The minimum optical phonon frequency, isotopically pure lattice thermal conductivity at 300 K and elastic constant C12 of 8 crystals of space group I-4m2 have been calculated with PET-MAD-S 1.6, using UPET. The results are collected in the following table.

```
crystal     min. optical phonon at Γ (cm⁻¹)  lattice thermal conductivity at 300 K, single isotopes (W/(m K))  C12 (GPa)
Al2GaAsP2                             98.28                                                             46.56       24.9
Al2GaN3                              220.28                                                            135.87       38.3
Ga2InAsP2                             73.96                                                             30.57       24.5
GaB2P3                               159.30                                                             99.78       44.2
Al2GaAs3                              85.88                                                             41.55       23.7
MgZn4O5                               90.66                                                             38.57       76.9
GaIn2As2P                             62.58                                                             22.50       25.2
GaIn2SbAs2                            44.81                                                              9.77       24.3
```

The highest minimum optical phonon frequency in the table is found for Al2GaN3 (220.28 cm⁻¹), the lowest for GaIn2SbAs2 (44.81 cm⁻¹). A tendency is seen for the minimum optical phonon frequency to rise with the isotopically pure lattice thermal conductivity at 300 K: a higher isotopically pure lattice thermal conductivity at 300 K mostly goes with a higher minimum optical phonon frequency. Against the trend, a higher isotopically pure lattice thermal conductivity at 300 K is found for Al2GaAs3 than for MgZn4O5 (41.55 W/(m K) and 38.57 W/(m K)), whereas the minimum optical phonon frequency of Al2GaAs3 is lower: 85.88 cm⁻¹, compared with 90.66 cm⁻¹. The mean minimum optical phonon frequency is 73.10 cm⁻¹ for the 5 crystals that contain arsenic and 156.75 cm⁻¹ for all others. No conclusion can be drawn from such calculations as to whether each of these crystals can be made, and some have been described only on paper.